I calculated product of resistivity and mean free path, Drude plasma energy, density and mean nearest-neighbour distance for 7 crystals of space group Pmmn with PBEsol, using VASP. The results are collected in the table below.

```
crystal  resistivity × mean free path (×10⁻¹⁶ Ω m²)  Drude plasma energy (eV)  density (g/cm³)  mean nearest-neighbour distance (Å)
AgAu                                          8.871                      8.33           15.083                                 2.86
PdIr                                          6.232                      6.01           17.395                                 2.66
CoCu                                          7.045                      5.94            9.382                                 2.42
FeNi                                          7.578                      5.65            8.811                                 2.44
CuPt                                          8.094                      5.53           16.046                                 2.56
CuRh                                          6.548                      5.08           10.927                                 2.57
RuB2                                         18.961                      3.61            7.678                                 1.93
```

On the whole, a larger mean nearest-neighbour distance goes with a higher density in this table. AgAu and PdIr are an exception. AgAu has the larger mean nearest-neighbour distance (2.86 Å against 2.66 Å). Yet its density is lower, at 15.083 g/cm³ against 17.395 g/cm³. CuPt and CuRh have nearly the same mean nearest-neighbour distance (2.56 Å and 2.57 Å), but clearly different densities: 16.046 g/cm³ and 10.927 g/cm³.